Net spin moment per atom and mean nearest-neighbour distance, crystals that contain chromium

Table lists 7 crystals that contain chromium with net spin moment per atom and mean nearest-neighbour distance, calculated with PBE in VASP.

```
crystal     structure  net moment per atom (μB)  mean nearest-neighbour distance (Å)
CrFeC2          P-6m2                       0.5                                1.936
NbCrO4           Cmmm                       0.5                                1.993
HfTi2Cr2N5        R3m                       0.4                                2.115
HfCrN2          P-6m2                       0.5                                2.128
TaCrN2         P4/mmm                       0.6                                2.132
CrCuAsCl          R3m                       0.8                                2.385
CrAs        NiAs type                       1.2                                2.533
```

In most rows a larger net spin moment per atom goes with a larger mean nearest-neighbour distance. Exception: CrFeC2 has the larger net spin moment per atom (0.5 μB vs 0.4 μB for HfTi2Cr2N5), but its mean nearest-neighbour distance is smaller (1.936 Å vs 2.115 Å). Range of mean nearest-neighbour distance: from 1.936 Å for CrFeC2 to 2.533 Å for CrAs.